**Results for crystals of space group P3m1: density and formation energy**

This entry gives the calculated density and formation energy for 8 crystals of space group P3m1, obtained with RPBE in SIESTA 5.4.2.

| crystal | density (g/cm³) | formation energy (eV/atom) |
|---|---|---|
| Co3Ni3WMo | 10.9 | -0.0367 |
| Al3SbAsP | 3.4 | -0.3998 |
| Ga3SbAsP | 4.6 | -0.2807 |
| ZnCd3Sn2Se5S | 4.6 | -0.5008 |
| In2SbP | 4.9 | -0.1467 |
| SiSnPbC | 6.4 | 0.6887 |
| In3SbAsP | 4.9 | -0.1869 |
| Mg2ZnCd3Se5S | 4.2 | -0.8395 |

The table shows a tendency for the density to be higher when the formation energy is higher. Al3SbAsP runs against this trend. Its formation energy is higher than that of ZnCd3Sn2Se5S (-0.3998 eV/atom against -0.5008 eV/atom), yet its density is lower (3.4 g/cm³ against 4.6 g/cm³). In the series Al3SbAsP -0.3998 eV/atom, Ga3SbAsP -0.2807 eV/atom, In3SbAsP -0.1869 eV/atom, one element moves down its group of the periodic table, and the formation energy rises at each step.